# Computed band gap and volume per atom of crystals that contain gallium

The table below covers 11 crystals that contain gallium. Its columns give the band gap and volume per atom. None of these values was measured. They come from PBEsol calculations in Quantum ESPRESSO.

| crystal | band gap (eV) | volume per atom (Å³) |
|---|---|---|
| Ga3AlN4 (R-3m) | 1.27 | 9.1 |
| Li3AlGaInO6 (Cm) | 3.39 | 9.3 |
| GaIn3Sb4 (P-43m) | 0.00 | 33.0 |
| Sc2GaInS6 (P-6m2) | 0.17 | 21.5 |
| AlGa2BAs2N2 (Pm) | 0.00 | 14.6 |
| Sr3NbGaO7 (I4mm) | 0.50 | 13.4 |
| Ga2InP3 (Imm2) | 1.20 | 21.7 |
| MgScGa3CdO8 (R3m) | 2.42 | 11.3 |
| Ga2In2SbAs3 (Cm) | 0.00 | 26.9 |
| SrGa2 (P6/mmm) | 0.00 | 24.9 |
| Sc4GaInN6 (Cm) | 0.94 | 11.1 |

In most cases a larger volume per atom goes with a smaller band gap. Take Ga2InP3 and AlGa2BAs2N2. The volume per atom of Ga2InP3 is larger, 21.7 Å³ against 14.6 Å³. But its band gap is larger, 1.20 eV against 0.00 eV. Here is a pair with almost the same volume per atom: MgScGa3CdO8 at 11.3 Å³, Sc4GaInN6 at 11.1 Å³. The band gap tells them apart. It is 2.42 eV for MgScGa3CdO8 and 0.94 eV for Sc4GaInN6. GaIn3Sb4 has the largest volume per atom in the table, at 33.0 Å³. Ga3AlN4 has the smallest volume per atom, at 9.1 Å³.

Measured band gaps are usually larger than those calculated with PBEsol.